**Calculated interlayer binding energy and ionisation energy for sheets that contain tellurium**

The table lists the interlayer binding energy and ionisation energy of 6 sheets that contain tellurium. I calculated all values with r2SCAN+D3(BJ) in GPAW.

| crystal | form | binding energy of the two layers (J/m²) | ionisation energy (eV) |
|---|---|---|---|
| HfTeSe | turned 180°, Se over Hf | 0.31 | 4.937 |
| InTe | parallel, Te over a hollow | 0.23 | 5.266 |
| Bi2Te2S | turned 180°, Te over S | 0.30 | 5.392 |
| HgPbTe2 | parallel, Te over Hg | 0.25 | 5.431 |
| Sb2TeSe2 | parallel, Se over Se | 0.19 | 5.474 |
| Bi2TeSe2 | parallel, Se over Se | 0.17 | 5.957 |

The ionisation energy and the interlayer binding energy tend to move in opposite directions in this set. Against this trend, Bi2Te2S has an interlayer binding energy of 0.30 J/m², which is higher than the 0.23 J/m² of InTe, although its ionisation energy of 5.392 eV is higher than the 5.266 eV of InTe. The highest ionisation energy in the table belongs to Bi2TeSe2 (5.957 eV), the lowest to HfTeSe (4.937 eV).